Collected here are the mean nearest-neighbour distance, effective electron mass and band gap of 8 crystals that contain hafnium. None of the values is taken from experiment, since each was obtained in an AM05 calculation with Quantum ESPRESSO 7.5.

| crystal | mean nearest-neighbour distance (Å) | electron mass (mₑ) | band gap (eV) |
|---|---|---|---|
| Sc2HfGeO7 (Cm) | 1.881 | 1.56 | 4.415 |
| Zr3HfO8 (P-42m) | 2.068 | 0.79 | 4.119 |
| HfSi5N8 (F-43m) | 1.861 | 0.49 | 3.132 |
| KLaHf2O6 (Fm-3m) | 2.218 | 3.23 | 2.670 |
| HfGeO4 (P-42_1m) | 1.934 | 0.42 | 2.502 |
| HfSiC2 (P6_3mc) | 1.967 | 0.49 | 0.970 |
| Zr3HfS8 (P-43m) | 2.525 | 0.38 | 0.884 |
| Zr3HfSe8 (P-43m) | 2.662 | 0.23 | 0.457 |

Of all the crystals listed, Sc2HfGeO7 shows the largest band gap (4.415 eV) and Zr3HfSe8 the smallest (0.457 eV). As a rule, though not without exceptions, the crystals with a larger band gap are also those with a larger effective electron mass. One pair that departs from this trend is Zr3HfO8 and KLaHf2O6. Although the band gap of Zr3HfO8 is larger (4.119 eV compared with 2.670 eV), its effective electron mass of 0.79 mₑ is smaller than the 3.23 mₑ found for KLaHf2O6. Splitting the table into the 4 crystals that contain oxygen and the rest, we obtain mean band gap values of 3.426 eV and 1.361 eV, respectively. It is known that AM05 usually gives band gaps smaller than those found in measurements.